**Calculated band gaps of crystals that contain gallium**

The table lists band gaps for 13 crystals that contain gallium, calculated with HSE06@PBE in GPAW. All structures were first relaxed with PBE and then used as input. Mean atomic masses are derived from the formulas, not from the calculations.

\begin{tabular}{lrr}
\hline
crystal & band gap (eV) & mean atomic mass (u) \\
\hline
AlGaIn2AsP3 (R3m) & 0.924 & 61.77 \\
YAlGaN3 (Cm) & 3.728 & 37.94 \\
Ga2InN3 (Cmc2\_1) & 1.929 & 49.38 \\
Ga4In4As3P5 (P1) & 0.974 & 69.86 \\
GaB3P4 (P-43m) & 1.151 & 28.26 \\
LaLuGa2O6 (P4/mmm) & 4.827 & 54.93 \\
GaHgSe2 (I-42m) & 0.575 & 107.06 \\
GaTlTeSe (P4/mbm) & 0.959 & 120.17 \\
Al2Ga2InAs5 (Imm2) & 1.127 & 68.28 \\
SrGaSiH (P3m1) & 0.985 & 46.61 \\
GaTlTeSe (Fmmm) & 0.852 & 120.17 \\
AlGaInN3 (Imm2) & 2.220 & 42.26 \\
GaAlN2 (Ima2) & 3.895 & 31.18 \\
\hline
\end{tabular}

The largest band gap in the table belongs to LaLuGa2O6 (4.827 eV), the smallest to GaHgSe2 (0.575 eV). Mean atomic mass and band gap tend to move in opposite directions here. Crystals with a higher mean atomic mass mostly show a smaller band gap. The tendency does not hold for LaLuGa2O6 compared with GaB3P4. With mean atomic mass values of 54.93 u and 28.26 u, their band gaps are 4.827 eV and 1.151 eV, so the band gap of LaLuGa2O6 is larger. Of the crystals listed, 4 contain nitrogen. Their mean band gap is 2.943 eV, against 1.375 eV for the others.